A table of formation energy, density and density of states near the Fermi level for crystals of space group R3m

Calculations with PBEsol, carried out in the unnamed code, give the formation energy, density and density of states near the Fermi level of the 6 crystals of space group R3m listed below.

| crystal | formation energy (eV/atom) | density (g/cm³) | DOS within 0.2 eV of the Fermi level (states/eV per atom) |
|---|---|---|---|
| Si9C | 0.191 | 2.434 | 0.071 |
| Al4GaBiAs4 | −0.288 | 4.671 | 0.063 |
| Zr2W2C3 | −0.512 | 11.182 | 0.436 |
| HfTiWC2 | −0.660 | 11.739 | 0.330 |
| Zr2Hf2CN3 | −1.699 | 10.407 | 0.286 |
| TiCuO2 | −1.769 | 6.028 | 0.475 |

In most cases, a crystal with a higher formation energy has a lower density of states near the Fermi level. For Zr2W2C3 and Zr2Hf2CN3 the tendency does not hold. With −0.512 eV/atom, the formation energy of Zr2W2C3 is higher than the −1.699 eV/atom of Zr2Hf2CN3, yet its density of states near the Fermi level, 0.436 states/eV per atom, is higher than 0.286 states/eV per atom. Among these crystals, the highest formation energy belongs to Si9C (0.191 eV/atom) and the lowest formation energy to TiCuO2 (−1.769 eV/atom).